Calculations with RPBE in SIESTA provided the bulk modulus, mean nearest-neighbour distance and density of the 8 crystals of three elements collected in the following table. The mean atomic mass follows from the formula of each compound and is included for reference, not as a calculated result.

| crystal | structure | bulk modulus (GPa) | mean nearest-neighbour distance (Å) | density (g/cm³) | mean atomic mass (u) |
|---|---|---|---|---|---|
| HfMoN2 | P-3m1 | 268 | 2.2440 | 11.2 | 75.61 |
| Zn2SeS | P-4m2 | 59 | 2.4321 | 4.5 | 60.45 |
| RbHgF3 | cubic perovskite | 54 | 2.5231 | 5.6 | 68.61 |
| SiGe2Sn | P-4m2 | 52 | 2.5581 | 4.5 | 73.01 |
| Cd2SeS | P-4m2 | 49 | 2.6337 | 4.9 | 83.96 |
| Hg2TeSe | P-4m2 | 41 | 2.7744 | 7.5 | 151.94 |
| CsCdCl3 | cubic perovskite | 28 | 2.9221 | 3.7 | 70.33 |
| CsHgCl3 | cubic perovskite | 35 | 2.9349 | 4.6 | 87.97 |

The highest bulk modulus in the table belongs to HfMoN2, with 268 GPa. The lowest bulk modulus is that of CsCdCl3, with 28 GPa. As a rule, though with some deviations, the crystals whose bulk modulus is higher are those whose mean nearest-neighbour distance is smaller. One deviation concerns CsHgCl3 and CsCdCl3. The bulk modulus is higher for CsHgCl3, at 35 GPa against 28 GPa, but the mean nearest-neighbour distance of CsHgCl3, 2.9349 Å, is larger than that of CsCdCl3, 2.9221 Å.